Table of maximum shift of a host atom, defect formation energy and outward shift of the neighbours for point defects in crystals that contain tantalum

The table lists maximum shift of a host atom, defect formation energy and outward shift of the neighbours for 8 point defects in crystals that contain tantalum. I calculated every value with MACE-MPA-0, running MACE 0.3.16.

```
crystal,crystal structure,defect,max. shift of a host atom (Å),defect formation energy (eV),mean outward shift of neighbours (Å)
YTaO4,P2/c,"Y vacancy, cell of 23 atoms",0.82,12.6,0.3
TaW5Mo2,Pm,"W vacancy (next to 2 Mo, 2 Ta and 4 W), cell of 31 atoms",0.06,3.7,0.0
ScTaO4,I4_1md,"Ta-on-Sc antisite, cell of 36 atoms",0.13,2.4,-0.1
TaC,I4/mmm,"Ta vacancy, −1.6% biaxial strain in the (001) plane, cell of 31 atoms",0.05,2.4,0.0
TaNbN2,P-6m2,"Ta vacancy, cell of 35 atoms",0.11,2.3,0.1
TiTaSi4,Amm2,"Ta-on-Ti antisite, cell of 30 atoms",0.04,0.6,0.0
TiTa2NbC4,R3m,"Nb-on-Ta antisite (site 2 of 2), cell of 32 atoms",0.02,0.3,0.0
TaNbC2,P-6m2,"Nb-on-Ta antisite, cell of 36 atoms",0.02,0.1,0.0
```

There is a tendency for a larger maximum shift of a host atom to come with a higher defect formation energy. Against this, the Ta-on-Sc antisite in ScTaO4 has a larger maximum shift of a host atom than the W vacancy in TaW5Mo2 (0.13 Å against 0.06 Å), while its defect formation energy is lower: 2.4 eV against 3.7 eV.

The highest defect formation energy belongs to the Y vacancy in YTaO4 (12.6 eV), while the Nb-on-Ta antisite in TaNbC2 has the lowest (0.1 eV). On average, the defect formation energy is 0.9 eV for the 3 crystals that contain niobium and 4.3 eV for the others.

The defects are neutral, and their energies are for atoms exchanged with the pure elements.